The following table presents the minimum optical phonon frequency, longitudinal speed of sound and elastic constant C44 of 8 crystals of four elements, as calculated with CHGNet 0.3.0 using the chgnet package.

```
crystal             min. optical phonon at Γ (cm⁻¹)  longitudinal speed of sound (km/s)  C44 (GPa)
SrTiAl2O6 (P4/mmm)                           -422.4                               8.419         83
KLaSn2O6 (P4/mmm)                            -108.6                               6.103         58
Sr2HfMnO6 (P4/mmm)                            -51.4                               5.928         59
ZrHfGeO6 (P3m1)                                33.7                               6.599        145
Ti3WPb3O12 (R3)                                40.0                               2.909         11
Sr3FeTeO7 (I4mm)                               49.2                               5.245         33
V3GeS4O (P-6m2)                               100.3                               5.741         47
Li2NbBiO6 (R3)                                138.4                               5.322         63
```

Of all the entries, SrTiAl2O6 shows the highest longitudinal speed of sound (8.419 km/s), while Ti3WPb3O12 shows the lowest longitudinal speed of sound (2.909 km/s). The table shows a tendency for the longitudinal speed of sound to increase along with the elastic constant C44, such that crystals with a higher elastic constant C44 mostly have a higher longitudinal speed of sound. Li2NbBiO6 and KLaSn2O6 do not follow the tendency. The elastic constant C44 is 63 GPa for Li2NbBiO6 and 58 GPa for KLaSn2O6, so higher for Li2NbBiO6, while the longitudinal speed of sound of Li2NbBiO6 (5.322 km/s) is lower than that of KLaSn2O6 (6.103 km/s). Where a phonon frequency in the table is negative, the value is to be read as imaginary, and the structure is accordingly not stable in this form.